### Table of volume per atom and density for crystals that contain carbon

Listed here are 19 crystals that contain carbon with their volume per atom and density. The values were calculated with PBEsol, using GPAW 26.7.0. The mean atomic mass is not a calculated result but follows directly from the formula.

```
crystal     structure  volume per atom (Å³)  mean atomic mass (u)  density (g/cm³)
V4MoAs4C         P3m1                 13.62                  61.1             7.45
Ge7Sn8C         F-43m                 26.70                  91.9             5.71
HfGe3Pb5C3       P3m1                 22.12                 122.4             9.19
Cr4AlSnC2       P-6m2                 11.64                  47.2             6.74
CrW2CN2          Amm2                  9.47                  76.6            13.44
TaSnPbC          P3m1                 20.77                 129.7            10.37
SiC3             Imm2                  8.07                  16.0             3.30
TaGe2Pb2C        P3m1                 22.14                 125.4             9.41
Ta3VC4           R-3m                 10.46                  80.2            12.73
TaMoCN           Pmm2                 10.43                  75.7            12.06
Nb4AlC3      P6_3/mmc                 12.68                  54.3             7.12
Si5C3            Amm2                 12.29                  22.1             2.98
Ta2CS            Amm2                 14.21                 101.5            11.86
Si8Ge7C            C2                 19.61                  46.6             3.94
LaAl3C3      P6_3/mmc                 13.34                  36.6             4.55
Y3C2Br          P-3m1                 18.90                  61.8             5.43
HfSi5C6          P3m1                 11.23                  32.6             4.82
Ti2Fe4SnC      P4/mmm                 11.51                  56.2             8.11
Cr4GaSiC2       P-6m2                 10.57                  41.2             6.48
```

Crystals with a higher mean atomic mass tend to have a higher density as well, although the relation is not strict. One exception is Ge7Sn8C: its mean atomic mass of 91.9 u is higher than the 56.2 u of Ti2Fe4SnC, but its density, 5.71 g/cm³, is lower than that of Ti2Fe4SnC, 8.11 g/cm³.

The lower density of Ge7Sn8C compared with Ti2Fe4SnC, despite its heavier atoms, follows from its larger volume per atom: 26.70 Å³ as opposed to 11.51 Å³. Since density is mean atomic mass over volume per atom, the extra volume more than offsets the greater mass. A further exception is found in TaGe2Pb2C and CrW2CN2. Although the mean atomic mass of TaGe2Pb2C is higher, at 125.4 u compared with 76.6 u, its density (9.41 g/cm³) is lower than that of CrW2CN2 (13.44 g/cm³). Its atoms taking up more room (22.14 Å³ per atom against 9.47 Å³), TaGe2Pb2C is less dense than CrW2CN2 in spite of being made of heavier atoms. Because density is mean atomic mass divided by volume per atom, the difference in volume decides the matter. No crystal in the table exceeds the density of CrW2CN2, which is 13.44 g/cm³, and none falls below that of Si5C3, which is 2.98 g/cm³. A mean density of 11.29 g/cm³ is found for the 5 crystals that contain tantalum, and one of 6.38 g/cm³ for the remainder. It should be borne in mind that calculations of this sort cannot establish whether all of these crystals can be made. Some exist only on paper.